Outward shift of the neighbours and defect formation energy of point defects in crystals that contain antimony

The table we put together listed the outward shift of the neighbours and defect formation energy of 11 point defects in crystals that contain antimony, all calculated with PET-OMat-S+D3(BJ) in UPET 0.3.1.

| crystal | crystal structure | defect | mean outward shift of neighbours (Å) | defect formation energy (eV) |
|---|---|---|---|---|
| BiSb3Te4Se2 | Cm | Bi-on-Se antisite (next to 1 Bi and 5 Sb), cell of 30 atoms | 0.076 | 1.53 |
| InSb | zinc blende | In-on-Sb antisite, cell of 32 atoms | -0.028 | 1.35 |
| Al5GaSb6 | P3m1 | Al-on-Sb antisite (site 1 of 6), cell of 48 atoms | -0.082 | 2.35 |
| Bi2Sb2Te3S3 | R3m | S vacancy (site 1 of 3), cell of 29 atoms | -0.130 | 1.98 |
| ScSb3Te6 | R3m | Te vacancy (site 3 of 6), cell of 29 atoms | 0.342 | 2.78 |
| SbSeI | Pnma | I vacancy, cell of 23 atoms | 0.102 | 2.02 |
| SbSeBr | Pnma | Se-on-Br antisite, cell of 24 atoms | -0.211 | 1.57 |
| Bi3SbTe6 | – | Te vacancy (site 3 of 6), sheet, cell of 19 atoms | -0.202 | 2.07 |
| Al4Sb3As | P-43m | As-on-Sb antisite, cell of 32 atoms | -0.150 | -0.62 |
| Sb2Te3 | R-3m | Sb-on-Te antisite (6-fold site), +2% biaxial strain in the (0001) plane, cell of 35 atoms | -0.057 | 0.96 |
| Bi2SbTe3 | P3m1 | Bi vacancy (site 2 of 4), cell of 35 atoms | -0.017 | 1.17 |

Of all the crystals, the Te vacancy in ScSb3Te6 had the largest outward shift of the neighbours, 0.342 Å, and the Se-on-Br antisite in SbSeBr had the smallest outward shift of the neighbours, -0.211 Å. Between outward shift of the neighbours and defect formation energy we found no clear relation in this table.